VASP was used to compute the heat capacity at 300 K and elastic constant C12 of 7 crystals of the Cu3Au type that contain tin with PBEsol. The table collects the results.

```
crystal  isobaric heat capacity at 300 K (J/(K·mol of atoms))  C12 (GPa)
Ag3Sn                                                    26.0         89
LaSn3                                                    25.7         49
YSn3                                                     25.8         58
Pt3Sn                                                    25.3        194
Pd3Sn                                                    24.7        146
Cu3Sn                                                    25.3        107
Ni3Sn                                                    24.3        146
```

In most cases, the crystal with the higher heat capacity at 300 K has the lower elastic constant C12. Not every crystal fits. Ag3Sn has a higher heat capacity at 300 K than LaSn3, 26.0 J/(K·mol of atoms) against 25.7 J/(K·mol of atoms). Yet its elastic constant C12 is higher, 89 GPa against 49 GPa.